## Mean nearest-neighbour distance and minimum direct gap for a set of crystals of three elements

This table lists the mean nearest-neighbour distance and minimum direct gap of 13 crystals of three elements, which I calculated with PBEsol in GPAW. The column with the mean atomic mass comes from the formulas, not from the calculations.

\begin{tabular}{lrrr}
\hline
crystal & mean atomic mass (u) & mean nearest-neighbour distance (Å) & minimum direct gap (eV) \\
\hline
ZrHf3O8 (I-42m) & 62.89 & 2.0697 & 4.3 \\
TaAlO4 (P-42\_1m) & 45.32 & 1.8948 & 3.6 \\
NaHS (P2\_1/m) & 18.69 & 1.7723 & 3.1 \\
SnPbO3 (Amm2) & 74.78 & 2.0984 & 2.4 \\
TiSnO3 (P4mm) & 42.91 & 1.9518 & 2.1 \\
SnCO4 (C2) & 32.45 & 1.6398 & 1.9 \\
Rb2PdCl6 (Fm-3m) & 54.45 & 2.5746 & 1.2 \\
OsTeSe (Pmn2\_1) & 132.27 & 2.5039 & 1.0 \\
SiPbC2 (R3m) & 64.83 & 1.9704 & 0.9 \\
InBN2 (R3m) & 38.41 & 1.6992 & 0.8 \\
SiPbO3 (R32) & 56.66 & 1.9453 & 0.7 \\
Pb2TeSe (P-4m2) & 155.24 & 2.9780 & 0.7 \\
Pb3TeSe2 (P2\_1/m) & 151.19 & 3.0774 & 0.3 \\
\hline
\end{tabular}

- The mean nearest-neighbour distance ranges from 1.6398 Å for SnCO4 up to 3.0774 Å for Pb3TeSe2.
- I see a tendency for crystals with a higher mean atomic mass to have a larger mean nearest-neighbour distance too, with some exceptions.
- SiPbC2 has a higher mean atomic mass than Rb2PdCl6 (64.83 u against 54.45 u), yet its mean nearest-neighbour distance is smaller (1.9704 Å against 2.5746 Å).